**Degree of spin polarisation near the Fermi level and formation energy computed for crystals that contain carbon**

This section treats 10 crystals that contain carbon. The table gives their degree of spin polarisation near the Fermi level and formation energy, each computed with PBE in Quantum ESPRESSO.

| crystal | degree of spin polarisation (%) | formation energy (eV/atom) |
|---|---|---|
| SrCo2CO (Fmmm) | 2 | −0.43 |
| Ti2FeSnC (P4/mmm) | 2 | −0.40 |
| Mg2Mn6CN (P4/mmm) | 27 | −0.08 |
| Cr3Ga2Fe3C2 (P-4m2) | 28 | −0.05 |
| Mn3Cd2Ni3C2 (P4mm) | 16 | 0.03 |
| Cr2FeSnC (P4/mmm) | 39 | 0.05 |
| Fe3HgC (Pm-3m) | 63 | 0.19 |
| FeRe2SnC (P4/mmm) | 38 | 0.34 |
| CoCuC2 (Amm2) | 26 | 0.75 |
| CoAuC2 (Amm2) | 56 | 0.96 |

On the whole, the degree of spin polarisation near the Fermi level grows with the formation energy, although the trend admits exceptions. One exception concerns CoCuC2 and Cr2FeSnC: CoCuC2 has the higher formation energy, 0.75 eV/atom compared with 0.05 eV/atom, but its degree of spin polarisation near the Fermi level, 26 %, is lower than the 39 % of Cr2FeSnC.